Crystals of space group P6_3mc that contain gold: lattice parameter a and formation energy

This table holds lattice parameter a and formation energy of 9 crystals of space group P6_3mc that contain gold. None of it is measured. I calculated everything with r2SCAN in the unnamed plane-wave code.

```json
[
  {"crystal": "LaAuGe", "a (Å)": 4.4858, "formation energy (eV/atom)": -0.98},
  {"crystal": "LaAuSn", "a (Å)": 4.7599, "formation energy (eV/atom)": -0.96},
  {"crystal": "YAuSn", "a (Å)": 4.6694, "formation energy (eV/atom)": -0.93},
  {"crystal": "LuAuGe", "a (Å)": 4.3945, "formation energy (eV/atom)": -0.83},
  {"crystal": "ScAlAu", "a (Å)": 4.4243, "formation energy (eV/atom)": -0.81},
  {"crystal": "ScGaAu", "a (Å)": 4.3931, "formation energy (eV/atom)": -0.81},
  {"crystal": "ScAuGe", "a (Å)": 4.3238, "formation energy (eV/atom)": -0.80},
  {"crystal": "MgAuSn", "a (Å)": 4.4448, "formation energy (eV/atom)": -0.34},
  {"crystal": "ScAuC", "a (Å)": 3.7794, "formation energy (eV/atom)": 0.02}
]
```

Where the lattice parameter a is larger, the formation energy is mostly lower. MgAuSn and ScGaAu go against this. MgAuSn has the larger lattice parameter a (4.4448 Å against 4.3931 Å), yet its formation energy is higher: -0.34 eV/atom against -0.81 eV/atom. The lattice parameter a hardly differs between ScAlAu (4.4243 Å) and MgAuSn (4.4448 Å). The formation energy does: -0.81 eV/atom against -0.34 eV/atom. LaAuSn has the largest lattice parameter a in the table, 4.7599 Å. ScAuC has the smallest, 3.7794 Å.